Table of density and volume per atom for crystals that contain hafnium

Calculated with SCAN in VASP: density and volume per atom for 13 crystals that contain hafnium.

| crystal | structure | density (g/cm³) | volume per atom (Å³) |
|---|---|---|---|
| HfTi | P-3m1 | 9.659 | 19.5 |
| HfTi | P-6m2 | 9.680 | 19.4 |
| Hf3Nb2S10 | I4/mmm | 6.008 | 19.2 |
| HfOs | CsCl type | 18.426 | 16.6 |
| Hf8C5 | R-3m | 12.729 | 14.9 |
| HfMoO5 | Pm | 6.608 | 12.7 |
| HfWO5 | Pm | 8.299 | 12.6 |
| HfO2 | P4_2/mnm | 9.506 | 12.3 |
| ZrHf5C3N3 | Cm | 12.319 | 11.9 |
| Hf2CN | C2 | 13.454 | 11.8 |
| ZrHf5N6 | C2/m | 12.898 | 11.5 |
| HfSnO4 | P-4m2 | 8.932 | 11.2 |
| HfGeO4 | P-4m2 | 8.392 | 10.4 |

Here density says little about volume per atom. Mean atomic mass (u) divided by volume per atom (Å³), multiplied by 1.6605, gives the density in g/cm³.